Density of states near the Fermi level and volume per atom of crystals that contain titanium from calculation

Covered here: 11 crystals that contain titanium, each with its density of states near the Fermi level and volume per atom as calculated by PBE in CP2K 2026.2.

| crystal | structure | DOS within 0.2 eV of the Fermi level (states/eV per atom) | volume per atom (Å³) |
|---|---|---|---|
| LaYTi2O6 | P4/mmm | 0.4 | 12.1 |
| ZrTi2TaSi4 | Pm | 0.5 | 15.7 |
| ZrTiNb2N4 | C2/m | 0.3 | 11.0 |
| TiNb2 | CdI2 type | 1.5 | 17.9 |
| Ti2CuAu | P4mm | 0.6 | 15.8 |
| Hf2TiC3 | P-3m1 | 0.1 | 11.6 |
| Ti3PtSi4 | Pm | 0.6 | 15.0 |
| TiVSi4 | Amm2 | 0.5 | 13.8 |
| HfTiSi2 | Pmmm | 0.5 | 16.1 |
| Hf4TiN5 | I4/mmm | 0.3 | 11.3 |
| TiNb2Ru3 | P4/mmm | 1.0 | 15.5 |

TiNb2 has the largest volume per atom in the table, at 17.9 Å³, and ZrTiNb2N4 the smallest, at 11.0 Å³. Crystals with a larger volume per atom mostly have a higher density of states near the Fermi level as well, though not without exceptions. Consider HfTiSi2 and TiNb2Ru3. Although the volume per atom of HfTiSi2 is larger (16.1 Å³ against 15.5 Å³), its density of states near the Fermi level is lower: 0.5 states/eV per atom against 1.0 states/eV per atom. The comparison of ZrTi2TaSi4 with Ti3PtSi4 runs against the tendency too: volume per atom is 15.7 Å³ for ZrTi2TaSi4 and 15.0 Å³ for Ti3PtSi4, so ZrTi2TaSi4 has the larger volume per atom, but density of states near the Fermi level is 0.5 states/eV per atom for ZrTi2TaSi4 and 0.6 states/eV per atom for Ti3PtSi4, which makes it lower for ZrTi2TaSi4.